**Table of formation energy and volume per atom for crystals that contain thorium**

The table below lists the formation energy and volume per atom of 16 crystals that contain thorium, all calculated with PET-OMat-S in UPET.

| crystal | formation energy (eV/atom) | volume per atom (Å³) |
|---|---|---|
| ThPb (CsCl type) | −0.1774 | 30.7 |
| ThHg2 (P6_3/mmc) | −0.2749 | 26.2 |
| ThMg2 (cubic Laves) | 0.0112 | 26.1 |
| ThPd (Pnma) | −0.7631 | 24.6 |
| ThAu2 (P6/mmm) | −0.7444 | 22.8 |
| ThCdIr (P-62m) | −0.6196 | 22.7 |
| ThRu2Sn2 (I4/mmm) | −0.2701 | 21.9 |
| ThSi2 (I4_1/amd) | −0.6153 | 20.5 |
| ThSi2 (P6/mmm) | −0.6169 | 20.5 |
| ThSi2 (I4/mmm) | −0.2679 | 20.3 |
| ThPt2Ge2 (P4/nmm) | −0.9211 | 19.4 |
| ThRu2Ge2 (I4/mmm) | −0.6740 | 18.5 |
| ThCo2 (I4/mmm) | 0.1683 | 18.1 |
| ThRu2Si2 (I4/mmm) | −0.9290 | 17.4 |
| ThCu2Si2 (I4/mmm) | −0.5742 | 16.7 |
| ThFe3 (R-3m) | −0.0288 | 15.8 |

The largest volume per atom belongs to ThPb (30.7 Å³), the smallest to ThFe3 (15.8 Å³). Volume per atom and formation energy show no clear connection in this set of crystals.